Here we have 6 crystals that contain zirconium, and for each of them the Fermi velocity, density of states near the Fermi level, formation energy and mean nearest-neighbour distance as calculated with PBE. The calculations were run in VASP.

| crystal | mean Fermi velocity (×10⁵ m/s) | DOS within 0.2 eV of the Fermi level (states/eV per atom) | formation energy (eV/atom) | mean nearest-neighbour distance (Å) |
|---|---|---|---|---|
| ZrTiN2 (P-3m1) | 3.628 | 0.429 | −1.42 | 2.21 |
| ZrPbSbN (P3m1) | 7.735 | 0.449 | −0.51 | 2.48 |
| Zr2Au (I4/mmm) | 4.172 | 0.528 | −0.43 | 3.00 |
| ZrTa2 (I4/mmm) | 3.702 | 1.287 | 0.09 | 2.88 |
| Zr3Mn (P4/mmm) | 2.991 | 1.322 | −0.01 | 2.86 |
| Zr2HfIn (Heusler) | 2.278 | 1.458 | −0.05 | 3.07 |

- Of all the crystals listed, ZrTa2 has the highest formation energy (0.09 eV/atom) and ZrTiN2 the lowest (−1.42 eV/atom).
- As a rule, though not a strict one, the crystals with a higher formation energy are also those with a higher density of states near the Fermi level.
- One exception is ZrTa2 compared with Zr2HfIn. Although the formation energy of ZrTa2 is higher, at 0.09 eV/atom against −0.05 eV/atom, its density of states near the Fermi level of 1.287 states/eV per atom is lower than the 1.458 states/eV per atom of Zr2HfIn.